### Data set: densities of states near the Fermi level of crystals of space group Pmm2

We calculate the densities of states near the Fermi level of 7 crystals of space group Pmm2 with revTPSS, running VASP, and collect the results in this table. A prior relaxation with LDA provides the crystal structures for these calculations. Unlike the other columns, the mean atomic mass follows from the formula rather than from the calculations.

| crystal | DOS within 0.2 eV of the Fermi level (states/eV per atom) | mean atomic mass (u) |
|---|---|---|
| HfTa2NbSi4 | 0.43 | 93.20 |
| ZrHfTa2Si4 | 0.40 | 92.99 |
| ZrHfSiGe | 0.38 | 92.61 |
| HfTiTa2Si4 | 0.40 | 87.57 |
| Co5Ru3 | 1.45 | 74.73 |
| ZrVSiGe | 0.51 | 60.72 |
| Ga4AsN3 | 0.09 | 49.48 |

The density of states near the Fermi level varies without any clear dependence on the mean atomic mass. The density of states near the Fermi level ranges from 0.09 states/eV per atom for Ga4AsN3 to 1.45 states/eV per atom for Co5Ru3.